# Table of elastic constant C11, Debye temperature and maximum zone-centre phonon frequency without LO shift: crystals of space group P3m1

The elastic constant C11, Debye temperature and maximum zone-centre phonon frequency without LO shift of 11 crystals of space group P3m1 were computed in the unnamed code at the PBEsol level and are listed here.

| crystal | C11 (GPa) | elastic Debye temperature (K) | max. phonon at Γ, no LO shift (cm⁻¹) |
|---|---|---|---|
| TiWC | 475.1 | 485.8 | 689.33 |
| InAgSe2 | 67.4 | 147.2 | 214.35 |
| InCuAu2 | 129.0 | 158.9 | 209.08 |
| ScAlN2 | 269.9 | 629.5 | 658.58 |
| Zn2TeSe | 91.2 | 241.7 | 212.03 |
| Cd2Hg2Te3Se | 61.3 | 145.2 | 165.57 |
| Al3Sb2As | 102.0 | 301.8 | 356.75 |
| Zn2HgTe2Se | 81.6 | 191.8 | 213.70 |
| TaSi3C4 | 433.3 | 667.5 | 835.51 |
| YScInN3 | 353.4 | 578.3 | 586.69 |
| RbGaSbH | 72.1 | 219.6 | 1560.65 |

In most pairs, the crystal with the higher elastic constant C11 also has the higher Debye temperature. The tendency fails for TiWC and ScAlN2. Although TiWC has the higher elastic constant C11, 475.1 GPa against 269.9 GPa, its Debye temperature of 485.8 K is lower than the 629.5 K of ScAlN2. InCuAu2 is a further exception. Its elastic constant C11 is higher than that of Zn2TeSe (129.0 GPa against 91.2 GPa), yet its Debye temperature is lower than that of Zn2TeSe (158.9 K against 241.7 K).